## Calculated values of elastic constant C11, elastic constant C12 and elastic constant C44, crystals that contain chromium

This table collects calculated elastic constant C11, elastic constant C12 and elastic constant C44 for 14 crystals that contain chromium. The calculations used MACE-MPA-0 and were carried out in MACE 0.3.16.

```
crystal      structure  C11 (GPa)  C12 (GPa)  C44 (GPa)
CrAuTe2          P-3m1      90.08       68.1       4.05
KLaCrO4           I4mm     158.09       53.4      19.89
Ba2CrReO6        Fm-3m     178.70       84.0      80.71
ZrCr2      cubic Laves     215.83      176.2      59.27
MgCr2O4         spinel     218.96      132.4      75.40
NbCrSiC            R3m     242.42      117.4      80.40
TaCrN2          P4/mmm     284.26      298.2       5.63
TiCrN2          P4/mmm     298.55      173.9      67.49
ZrCrMoN3          P3m1     330.90      163.4      92.31
Cr3GaN           Pm-3m     351.94      140.2      59.71
ZrHfCrN3          I4mm     386.60      177.0      72.15
Hf3Cr2N5          R-3m     392.36      177.3      98.37
CrMoN           P4/nmm     419.46      279.3      65.81
VCr2WN4           P3m1     446.31      192.7      97.04
```

- There is a positive tendency: where the elastic constant C11 is higher, the elastic constant C12 is usually higher.
- One exception is ZrHfCrN3 compared with TaCrN2. Its elastic constant C11 of 386.60 GPa exceeds the 284.26 GPa of TaCrN2, while its elastic constant C12 of 177.0 GPa is lower than the 298.2 GPa of TaCrN2.
- The largest and smallest values of elastic constant C11 are found for VCr2WN4 (446.31 GPa) and CrAuTe2 (90.08 GPa) respectively.
- A mean elastic constant C11 of 363.80 GPa is found for the 8 crystals that contain nitrogen. The other crystals average 184.01 GPa.